# Computed values of density and Fermi velocity for crystals that contain titanium

Calculations with PBE in the unnamed code gave the density and Fermi velocity of 13 crystals that contain titanium, which are collected in this table.

```
crystal   structure  density (g/cm³)  mean Fermi velocity (×10⁵ m/s)
TiNi         P2_1/m            6.394                             2.0
TiNi           R-3m            6.352                             2.5
TiAs      NiAs type            5.738                             2.6
TiAl2Ir      I4/mmm            8.259                             2.8
TiTaAl2        P2/m            6.894                             2.8
ZrTi2O         Cmmm            5.635                             2.9
BaTiN2        P-6m2            4.761                             2.9
TiAl         P4/mmm            3.829                             3.7
Ti2O      CdI2 type            5.024                             3.8
TiPt      CsCl type           12.554                             3.8
TiTaAg2        P2/m           10.509                             3.8
TiNbSiGe         Cm            6.276                             4.9
TiSi2          Immm            4.056                             6.1
```

In this set of crystals, the density gave no clear indication of the Fermi velocity. Of the crystals in the table, TiSi2 had the highest Fermi velocity, at 6.1 ×10⁵ m/s, and TiNi (P2_1/m) the lowest, at 2.0 ×10⁵ m/s. Similar densities did not mean similar Fermi velocities. TiNi (P2_1/m) and TiNbSiGe had densities of 6.394 g/cm³ and 6.276 g/cm³ but Fermi velocities of 2.0 ×10⁵ m/s and 4.9 ×10⁵ m/s.

The densities here were expected to be slightly too low, as PBE usually gives volumes slightly larger than measured.